# Calculated distance to the site's neighbours and change in volume per atom for point defects in crystals that contain carbon

For 10 point defects in crystals that contain carbon, the distance to the site's neighbours and change in volume per atom were calculated with PET-MAD-S 1.6 using UPET 0.3.1, and the results are collected in the table.

| crystal | crystal structure | defect | mean distance to neighbours (Å) | change in volume (%) |
|---|---|---|---|---|
| GaMo2C | P6_3/mmc | 25% B, −0.75% biaxial strain in the (0001) plane | 2.127 | 0.187 |
| Mo3P2C | R32 | 16.7% Ta | 2.417 | 1.546 |
| SiC | P6_3mc | 5.56% N | 1.902 | −0.597 |
| Si4SnC5 | I-4m2 | Bi-doped, cell of 50 atoms | 2.198 | 0.640 |
| Si3Ge4C | R3m | Al-doped, cell of 32 atoms | 2.369 | 0.625 |
| Si5SnC6 | R3 | 10% In | 2.164 | 4.462 |
| TaC | rock salt | 6.25% Al | 2.166 | −0.841 |
| Si4GeC3 | P-43m | 8.33% H | 2.172 | 0.301 |
| Ti2C | R-3m | N-doped, cell of 36 atoms | 2.095 | −0.471 |
| TiSiC2 | P6_3mc | V-doped, cell of 32 atoms | 1.930 | −0.851 |

Crystals with a larger distance to the site's neighbours mostly had a larger change in volume per atom as well. Comparing Al-doped Si3Ge4C with Si5SnC6 with 10% In went against the tendency: the distance to the site's neighbours of Al-doped Si3Ge4C was larger (2.369 Å against 2.164 Å), yet its change in volume per atom was smaller (0.625 % against 4.462 %). TaC with 6.25% Al and GaMo2C with 25% B were a further exception: TaC with 6.25% Al had the larger distance to the site's neighbours of the two (2.166 Å against 2.127 Å), yet its change in volume per atom was smaller than that of GaMo2C with 25% B (−0.841 % against 0.187 %).